Listed here are 11 point defects in crystals that contain hafnium together with their substitution energy, maximum atomic spin moment and gap between filled and empty levels, each obtained from an r2SCAN calculation in the unnamed plane-wave code.

| crystal | crystal structure | defect | substitution energy (eV) | max. spin moment of an atom (μB) | gap between filled and empty levels (eV) |
|---|---|---|---|---|---|
| BaHfSO2 | P4mm | Fe-doped, cell of 40 atoms | 7.62 | 3.04 | 0.675 |
| HfSiO4 | I4_1/amd | Ru-doped, cell of 48 atoms | 10.97 | 2.61 | 1.393 |
| HfSn3O8 | C222 | V-doped, cell of 48 atoms | -1.90 | 0.81 | 0.834 |
| HfO2 | P2_1/c | Na-doped, cell of 24 atoms | 12.28 | 0.78 | 0.662 |
| ZrHf3O8 | P2/m | N-doped, cell of 24 atoms | 5.44 | 0.66 | 1.229 |
| HfNb3O6 | R-3 | Br-doped, cell of 40 atoms | 4.89 | 0.28 | 0.305 |
| HfSiN2O | P2_1 | Bi-doped, cell of 30 atoms | 7.03 | 0.27 | 0.606 |
| SrHfO3 | I4/mcm | Bi-doped, cell of 40 atoms | 6.91 | 0.23 | 0.000 |
| Zr2HfTiO8 | C222 | Sb-doped, cell of 36 atoms | 7.91 | 0.18 | 0.288 |
| ZrHfSi2O8 | I-4m2 | B-doped, cell of 48 atoms | 4.26 | 0.16 | 0.296 |
| HfGeO4 | I4_1/a | Sc-doped, cell of 24 atoms | 3.03 | 0.08 | 0.000 |

The maximum atomic spin moment is largest for Fe-doped BaHfSO2 and smallest for Sc-doped HfGeO4, with values of 3.04 μB and 0.08 μB. As a rule, though with some exceptions, the crystals with the larger maximum atomic spin moments also have the larger gaps between filled and empty levels. Not every pair follows the pattern. For Fe-doped BaHfSO2 and N-doped ZrHf3O8, the maximum atomic spin moments are 3.04 μB and 0.66 μB, so Fe-doped BaHfSO2 has the larger maximum atomic spin moment, yet the gaps between filled and empty levels are 0.675 eV and 1.229 eV, and the gap between filled and empty levels of Fe-doped BaHfSO2 is the smaller one. The energies listed are for neutral defects, where atoms are exchanged with the pure elements.